The minimum direct gaps in this table rest on calculations with WC in GPAW 26.7.0 and cover 11 crystals of three elements. The crystal structures come from an earlier relaxation with a different method, PBEsol. Unlike the other columns, the mean atomic mass follows directly from the formula, not from the calculations.

| crystal | structure | mean atomic mass (u) | minimum direct gap (eV) |
|---|---|---|---|
| NaMgF3 | Pnma | 20.9 | 6.966 |
| ScGa5N6 | Cm | 39.8 | 2.176 |
| CdZnS2 | P-4m2 | 60.5 | 1.320 |
| ZrTi2O6 | C2 | 31.4 | 3.862 |
| ScAlO3 | P6_3/mmc | 24.0 | 3.248 |
| Al2GaAs3 | P3m1 | 58.1 | 1.058 |
| Ba2PbO4 | I4/mmm | 78.0 | 1.792 |
| LiNbO3 | C2/m | 29.6 | 3.699 |
| ScAlO3 | I4/mcm | 24.0 | 2.723 |
| Sr2SnO4 | I4/mmm | 51.1 | 3.205 |
| GaAlN2 | P3m1 | 31.2 | 2.868 |

The table places NaMgF3 at the top in minimum direct gap with 6.966 eV and Al2GaAs3 at the bottom with 1.058 eV. In most pairs of crystals, the one with the larger minimum direct gap has the lower mean atomic mass.

One exception involves ZrTi2O6 and ScAlO3 (I4/mcm). The minimum direct gap of ZrTi2O6 (3.862 eV) exceeds that of ScAlO3 (I4/mcm) (2.723 eV), while its mean atomic mass (31.4 u) is higher than that of ScAlO3 (I4/mcm) (24.0 u). With minimum direct gaps of 3.248 eV and 3.205 eV, ScAlO3 (P6_3/mmc) and Sr2SnO4 are close in minimum direct gap. Their mean atomic masses, 24.0 u and 51.1 u, are not.